Films that contain cobalt: maximum atomic spin moment and density of states near the Fermi level

Here are 6 films that contain cobalt with their maximum atomic spin moment and density of states near the Fermi level. The values come from PW91 calculations run in SIESTA 5.4.2. The crystal structures were relaxed with PBE beforehand.

\begin{tabular}{lrrrr}
\hline
crystal & crystal structure & film & max. spin moment of an atom (μB) & DOS within 0.2 eV of the Fermi level (states/eV per atom) \\
\hline
Al4Co(10-11) & R-3m & 7.3 Å & 0.75 & 0.62 \\
Fe2Co3(001) & I4/mmm & 7.1 Å & 2.70 & 0.71 \\
CoRu(001) & P2/m & 12.7 Å & 1.55 & 1.48 \\
Co3Ag(100) & I4/mmm & 3.7 Å & 1.84 & 1.09 \\
HfCo(110) & CsCl type & 11.2 Å & 0.77 & 0.69 \\
BaCoCuAs2(100) & I-4m2 & 8.3 Å & 1.26 & 0.70 \\
\hline
\end{tabular}

Fe2Co3(001) has the largest maximum atomic spin moment in the table at 2.70 μB, and Al4Co(10-11) the smallest at 0.75 μB. There is a rough trend. A higher density of states near the Fermi level usually comes with a larger maximum atomic spin moment. CoRu(001) and Fe2Co3(001) go against this. CoRu(001) has the higher density of states near the Fermi level of the two (1.48 states/eV per atom against 0.71 states/eV per atom), yet its maximum atomic spin moment is smaller: 1.55 μB against 2.70 μB.